# Results for crystals of space group C2/m: formation energy and volume per atom

Below are 11 crystals of space group C2/m with their formation energy and volume per atom. All values come from MACE-MPA-0 calculations run in MACE.

| crystal | formation energy (eV/atom) | volume per atom (Å³) |
|---|---|---|
| Co2Ni3Cu | 0.04 | 11.14 |
| W4Mo | 0.00 | 15.95 |
| Co2NiPt | −0.03 | 12.39 |
| Nb3AlCo8 | −0.20 | 12.45 |
| AlGa4N5 | −0.26 | 9.45 |
| AlInS3 | −0.74 | 21.49 |
| HfTa3C4 | −0.78 | 11.43 |
| ScAl6GaN8 | −1.13 | 9.06 |
| Hf5C5O2 | −1.31 | 12.07 |
| HfGa4O8 | −2.39 | 12.17 |
| KZr2BiO6 | −2.62 | 18.93 |

In this set, the formation energy does not follow the volume per atom in any clear way. The 3 crystals that contain oxygen have a mean formation energy of −2.11 eV/atom, the others one of −0.39 eV/atom.